Computed bulk modulus, longitudinal speed of sound and minimum direct gap for a set of crystals that contain strontium

In the table, 13 crystals that contain strontium are listed together with their bulk modulus, longitudinal speed of sound and minimum direct gap, obtained from r2SCAN calculations performed in VASP 6.6.1.

| crystal | structure | bulk modulus (GPa) | longitudinal speed of sound (km/s) | minimum direct gap (eV) |
|---|---|---|---|---|
| SrCd2Sb2 | P-3m1 | 42.62 | 3.4 | 0.4 |
| Sr6BiSbN2 | Fm-3m | 48.99 | 4.5 | 0.6 |
| Sr3BiN | Pm-3m | 47.74 | 4.2 | 0.6 |
| Sr6BiAsN2 | Fm-3m | 49.92 | 4.6 | 0.7 |
| Sr6BiPN2 | Fm-3m | 50.54 | 4.7 | 0.7 |
| SrCdO2 | P4/mmm | 112.92 | 5.5 | 0.8 |
| SrCd2P2 | P-3m1 | 59.81 | 4.6 | 1.2 |
| Sr3As2 | Fdd2 | 30.36 | 3.6 | 1.3 |
| SrAlGeH | P3m1 | 53.78 | 5.3 | 1.6 |
| SrMgO2 | P4/mmm | 114.98 | 7.1 | 2.6 |
| SrI2 | fluorite | 23.59 | 2.7 | 3.6 |
| SrCaO2 | R-3m | 103.59 | 6.8 | 4.1 |
| SrSiO3 | cubic perovskite | 229.33 | 9.0 | 4.4 |

The bulk moduli roughly follow the longitudinal speeds of sound, with the higher bulk moduli found mostly among the crystals of higher longitudinal speed of sound. A counterexample is Sr6BiPN2, whose longitudinal speed of sound (4.7 km/s) is higher than that of SrCd2P2 (4.6 km/s) but whose bulk modulus (50.54 GPa) is lower than the value for SrCd2P2 (59.81 GPa).

The mean bulk modulus is 140.21 GPa among the 4 crystals that contain oxygen and 45.26 GPa among those that do not. In Sr6BiPN2 50.54 GPa, Sr6BiAsN2 49.92 GPa, Sr6BiSbN2 48.99 GPa, where one element is exchanged for successive members of the same group, the bulk modulus drops from each compound to the next. The bulk moduli range from 23.59 GPa for SrI2 to 229.33 GPa for SrSiO3.